The table lists the formation energy and band gap of 8 crystals that contain yttrium, calculated with PBE in ABINIT. Unlike the other columns, the mean atomic mass is obtained directly from the formula and not from the calculations.

```
crystal           formation energy (eV/atom)  band gap (eV)  mean atomic mass (u)
YAlGa2N4 (P2/m)                       -0.565          0.995                    39
YSc2InN4 (R3m)                        -1.271          0.793                    44
YSc2AlN4 (R3m)                        -1.580          0.246                    33
KYHf2O6 (P4/mmm)                      -3.129          3.128                    58
YCl3 (P6_3/m)                         -2.305          3.952                    49
YNb (CsCl type)                        0.584          0.000                    91
YN (NiAs type)                        -1.366          0.266                    51
Y3Cu2Au (P-3m1)                       -0.464          0.000                    98
```

The table shows a tendency for the band gap and the formation energy to vary in opposite directions. Although YAlGa2N4 has a larger band gap than YSc2AlN4 (0.995 eV and 0.246 eV), its formation energy of -0.565 eV/atom is higher than the -1.580 eV/atom of YSc2AlN4.